For 8 crystals of space group P4/mmm, we calculated the density of states near the Fermi level and Fermi velocity with PBE, running FLEUR. Here is what came out. Before these calculations, we relaxed all structures with PBEsol. Unlike the other columns, the mean atomic mass comes straight from the formula rather than from the calculations.

```
crystal   DOS within 0.2 eV of the Fermi level (states/eV per atom)  mean atomic mass (u)  mean Fermi velocity (×10⁵ m/s)
AlCo2Ag                                                        1.17                  63.2                           1.909
TaVRu2                                                         0.96                 108.5                           3.546
BeNiPt2                                                        0.87                 114.5                           3.573
Be2PtRu                                                        0.59                  78.5                           4.943
Al2RhMo                                                        0.57                  63.2                           5.727
ZrWN2                                                          0.50                  75.8                           6.210
AlBiN2                                                         0.19                  66.0                           7.486
InCdTeSe                                                       0.22                 108.5                          11.423
```

On the whole, the Fermi velocity goes down as the density of states near the Fermi level goes up, although some crystals may not fit the trend. A case that breaks the pattern is InCdTeSe next to AlBiN2. Its density of states near the Fermi level is higher, 0.22 states/eV per atom compared with 0.19 states/eV per atom, and still its Fermi velocity is higher, 11.423 ×10⁵ m/s compared with 7.486 ×10⁵ m/s. None of the other crystals reaches the density of states near the Fermi level of AlCo2Ag, which is 1.17 states/eV per atom, and none goes below that of AlBiN2, which is 0.19 states/eV per atom.